## Calculated substitution energy and gap between filled and empty levels for silicon-doped crystals that contain sulfur

All values of substitution energy and gap between filled and empty levels in this table come from r2SCAN+rVV10 calculations performed with the unnamed plane-wave code on 7 silicon-doped crystals that contain sulfur.

```
crystal,crystal structure,defect,substitution energy (eV),gap between filled and empty levels (eV)
InS,Pnnm,"Si-doped, cell of 32 atoms",3.4,1.4
PdGeS3,C2/m,"Si-doped, cell of 30 atoms",-1.0,1.3
ZnS,zinc blende,"Si-doped, cell of 32 atoms",3.6,1.3
ZnCu2GeS4,I-42m,"Si-doped, cell of 40 atoms",-0.9,0.9
CuIrGeS4,Imma,"Si-doped, cell of 28 atoms",-0.9,0.8
CdS,zinc blende,"Si-doped, cell of 32 atoms",2.8,0.7
GaS,P6_3/mmc,"Si-doped, cell of 32 atoms",2.0,0.0
```

Here the gap between filled and empty levels and the substitution energy appear to be largely unrelated. On average, crystals that contain germanium (3 of them) show a substitution energy of -0.9 eV, and the others one of 3.0 eV. The lowest substitution energy is found for Si-doped PdGeS3 (-1.0 eV), the highest substitution energy for Si-doped ZnS (3.6 eV).

All defects are treated as neutral. Their energies are given for atoms exchanged with the pure elements.